## The mean nearest-neighbour distance and surface energy of films with (110) faces

This section turns to 18 films with (110) faces, whose mean nearest-neighbour distance and surface energy were computed with PET-OMAD-S as implemented in UPET 0.3.1 and are listed in the table that follows.

```
crystal,crystal structure,film,mean nearest-neighbour distance (Å),surface energy (J/m²)
Pb2SeS(110),P4/mmm,12.0 Å,2.796,0.20
LiAgCl2(110),P4/mmm,10.7 Å,2.568,0.13
VZn2Au(110),P4/mmm,3.9 Å,2.581,1.44
MoGe2(110),I4/mmm,11.8 Å,2.610,1.61
HfTiO4(110),Pmc2_1,7.1 Å,1.860,0.48
PbSe(110),rock salt,4.4 Å,2.823,0.27
ZnS(110),zinc blende,7.7 Å,2.265,0.50
ZnTe(110),zinc blende,6.4 Å,2.587,0.34
CaBi2(110),Cmcm,9.1 Å,3.161,0.53
ScRu(110),CsCl type,9.0 Å,2.689,2.02
ZrHfC2(110),P4/mmm,9.2 Å,2.256,1.87
ZrSi2(110),Fddd,11.0 Å,2.561,2.02
ZnPt(110),P4/mmm,14.2 Å,2.627,1.70
InN(110),rock salt,6.7 Å,2.217,1.57
RbBr(110),CsCl type,14.4 Å,3.494,0.16
TiTa4Mo5(110),P4/mmm,9.0 Å,2.687,2.75
AgCl(110),rock salt,3.8 Å,2.523,0.30
Mo(110),bcc,17.9 Å,2.670,2.99
```

Within this set, Mo(110) has the highest surface energy, at 2.99 J/m², whereas LiAgCl2(110) has the lowest surface energy, at 0.13 J/m². For the crystals considered here, knowing the surface energy says little about the mean nearest-neighbour distance, as no consistent relation between them can be seen. Averaging the surface energy separately gives 2.45 J/m² for the 3 crystals that contain molybdenum and 0.90 J/m² for the rest of the table.